Table of maximum atomic spin moment, volume per atom and degree of spin polarisation near the Fermi level for crystals of space group P-6m2 that contain nitrogen

Below are 6 crystals of space group P-6m2 that contain nitrogen with their maximum atomic spin moment, volume per atom and degree of spin polarisation near the Fermi level, all computed with PBEsol using Quantum ESPRESSO 7.5. Such calculations cannot tell whether all of these crystals can be prepared. Some of them are known only on paper.

| crystal | max. spin moment of an atom (μB) | volume per atom (Å³) | degree of spin polarisation (%) |
|---|---|---|---|
| Sc2CoSiN4 | 1.1 | 11.3 | 15 |
| Nb4CrN5 | 0.3 | 10.2 | 27 |
| Fe3N | 2.0 | 9.0 | 37 |
| Ti2Ta3N5 | 0.2 | 10.2 | 2 |
| TiTaCN | 0.2 | 10.5 | 1 |
| VAlHN2 | 0.5 | 8.8 | 39 |

In this table, a higher degree of spin polarisation near the Fermi level usually comes with a smaller volume per atom. Not every pair fits. Although the degree of spin polarisation near the Fermi level of Sc2CoSiN4 is higher than that of Ti2Ta3N5 (15 %, 2 %), its volume per atom, 11.3 Å³, is larger than the 10.2 Å³ of Ti2Ta3N5.